A table of change in volume per atom and density of states near the Fermi level for point defects in crystals that contain aluminium

The following table gives calculated values for the change in volume per atom and density of states near the Fermi level of 11 point defects in crystals that contain aluminium. The calculations were carried out in VASP 6.6.1 with PBEsol.

```
crystal	crystal structure	defect	change in volume (%)	DOS within 0.4 eV of the Fermi level (states/eV per atom)
YAl2Ge2	P-3m1	Si-doped, cell of 30 atoms	-0.304	0.3
Al3Ni	Cmmm	Cd-doped, cell of 32 atoms	1.403	0.4
Al2Cu	I4/mcm	25% Pt	2.811	0.3
AlBSb2	P3m1	Sn-doped, cell of 36 atoms	-0.662	0.1
AlAuTe2	R3m	Hg-doped, cell of 28 atoms	0.561	0.2
TiTaAl6	P4/mmm	Hf-doped, cell of 32 atoms	1.039	0.3
Zr2Al4C5	R-3m	8.33% Sn	1.579	0.1
Al4CuIr	I422	Ga-doped, cell of 24 atoms	0.057	0.4
Al7Si	P4/mmm	Hg-doped, cell of 64 atoms	0.890	0.4
TiNb3Al2C2	P3m1	Ge-doped, cell of 32 atoms	-0.433	0.4
TaNbAl6	P4/mmm	Ti-doped, cell of 32 atoms	-0.028	0.2
```

Knowing the change in volume per atom of a crystal in this table does not allow a reliable guess at its density of states near the Fermi level. Of the crystals in the table, Al2Cu with 25% Pt has the largest change in volume per atom, 2.811 %, and Sn-doped AlBSb2 has the smallest, -0.662 %.